Distance to the site's neighbours and substitution energy of zirconium-doped crystals that contain aluminium: calculated values

The following table gives calculated values of the distance to the site's neighbours and substitution energy for 10 zirconium-doped crystals that contain aluminium. All calculations were carried out with PBEsol in VASP 6.6.1.

| crystal | crystal structure | defect | mean distance to neighbours (Å) | substitution energy (eV) |
|---|---|---|---|---|
| LaAlO3 | Imma | Zr-doped, cell of 40 atoms | 2.6144 | 3.370 |
| Al2O3 | R-3c | Zr-doped, cell of 40 atoms | 2.1264 | 3.023 |
| HfAl3 | I4/mmm | Zr-doped, cell of 32 atoms | 2.8867 | −0.378 |
| NbAl3 | I4/mmm | Zr-doped, cell of 36 atoms | 2.8453 | −0.053 |
| Al3InO6 | R3 | Zr-doped, cell of 40 atoms | 2.0874 | 1.633 |
| Ti2AlC | P6_3/mmc | Zr-doped, cell of 32 atoms | 2.2161 | 0.416 |
| Ti4Nb3Al9 | P4/mmm | Zr-doped, cell of 32 atoms | 2.8806 | −0.150 |
| TiTaAl6 | Cmmm | Zr-doped, cell of 32 atoms | 2.8572 | −0.205 |
| AlN | rock salt | Zr-doped, cell of 54 atoms | 2.1561 | 2.610 |
| TiAl6W | C2/m | Zr-doped, cell of 48 atoms | 2.8208 | −0.067 |

Crystals with a larger distance to the site's neighbours tended to have a lower substitution energy. One exception was Zr-doped LaAlO3: its distance to the site's neighbours was larger than that of Zr-doped Al3InO6 (2.6144 Å against 2.0874 Å), yet its substitution energy, 3.370 eV, was higher than the 1.633 eV of Zr-doped Al3InO6. The largest distance to the site's neighbours in the table was that of Zr-doped HfAl3, 2.8867 Å, and the smallest was that of Zr-doped Al3InO6, 2.0874 Å. Averaged over the 3 crystals that contain oxygen, the distance to the site's neighbours came to 2.2761 Å, against 2.6661 Å for the remaining crystals. The defects were neutral, and their energies referred to atoms exchanged with the pure elements.